# Volume per atom, elastic constant C44 and shear modulus of selected crystals of the Cu3Au type

Here are volume per atom, elastic constant C44 and shear modulus of 12 crystals of the Cu3Au type. Every number comes from an r2SCAN calculation in the unnamed plane-wave code.

```
crystal  volume per atom (Å³)  C44 (GPa)  shear modulus (GPa)
LaGa3                   22.02         33                 34.5
AlNi3                   10.96        154                102.1
Zn3Mo                   14.00        104                 88.1
ThPt3                   18.75         40                 45.3
Cd3Cu                   18.33         17                 15.8
VRh3                    13.43        213                171.5
Li3Cu                   15.12         19                 11.6
NbIr3                   14.82        264                219.4
Cd3Ni                   17.54         44                 28.7
LuMg3                   24.20         45                 14.2
NiW3                    14.57        157                 82.4
Rh3Mo                   14.04        190                160.1
```

Crystals with a larger volume per atom tend to have a lower shear modulus, though not without exceptions. LaGa3 and Li3Cu do not fit the tendency. The volume per atom of LaGa3 is larger (22.02 Å³ against 15.12 Å³), while its shear modulus is higher (34.5 GPa against 11.6 GPa). Another case of this kind concerns NbIr3 and AlNi3. Of the two, NbIr3 has the larger volume per atom, 14.82 Å³ as opposed to 10.96 Å³, whereas its shear modulus is higher: 219.4 GPa against 102.1 GPa for AlNi3. NbIr3 and NiW3 have nearly the same volume per atom (14.82 Å³ and 14.57 Å³) but clearly different shear modulus (219.4 GPa and 82.4 GPa).